# Density, Young's modulus, elastic constant C11 and bulk modulus of crystals that contain nitrogen from calculation

For this numerical experiment the density, Young's modulus, elastic constant C11 and bulk modulus of 12 crystals that contain nitrogen were calculated with PET-OMAD-S, using UPET, and the results are collected in the following table.

| crystal | structure | density (g/cm³) | Young's modulus (GPa) | C11 (GPa) | bulk modulus (GPa) |
|---|---|---|---|---|---|
| TaN | rock salt | 15.47 | 402.9 | 729 | 373.58 |
| TaWCN | P31m | 15.42 | 548.8 | 605 | 343.08 |
| YIn3N4 | Pm-3m | 7.74 | 248.3 | 278 | 158.62 |
| HfTi4N5 | R-3m | 7.52 | 396.5 | 457 | 263.23 |
| ZrTi4Nb3N8 | R3m | 6.95 | 362.1 | 439 | 267.40 |
| GaIn3N4 | P-43m | 6.78 | 158.2 | 188 | 140.83 |
| Ga2In3N5 | R3m | 6.64 | 164.1 | 238 | 144.43 |
| GaInB2N4 | P3m1 | 5.76 | 208.5 | 269 | 215.87 |
| Ga5InAs5N | P3m1 | 5.45 | 57.9 | 90 | 67.87 |
| ZrSi5N8 | F-43m | 4.41 | 338.0 | 377 | 281.94 |
| Sr2HN | R-3m | 4.13 | 105.0 | 106 | 45.35 |
| Al3PN2 | P3m1 | 2.92 | 178.1 | 223 | 135.41 |

The density of TaN, 15.47 g/cm³, is the highest in the set, whereas that of Al3PN2, 2.92 g/cm³, is the lowest. On the whole, the elastic constant C11 is higher where the density is higher, even if not every pair of crystals follows this pattern. An exception to the trend appears when GaIn3N4 is compared with ZrSi5N8. The density of GaIn3N4, 6.78 g/cm³, is higher than that of ZrSi5N8, 4.41 g/cm³, and still its elastic constant C11 is lower, 188 GPa against 377 GPa. In the results for Ga5InAs5N and Al3PN2, the expected ordering is broken once more, as the elastic constant C11 of Ga5InAs5N, 90 GPa, is lower than the 223 GPa of Al3PN2, even though Ga5InAs5N has the higher density, with 5.45 g/cm³ compared with 2.92 g/cm³.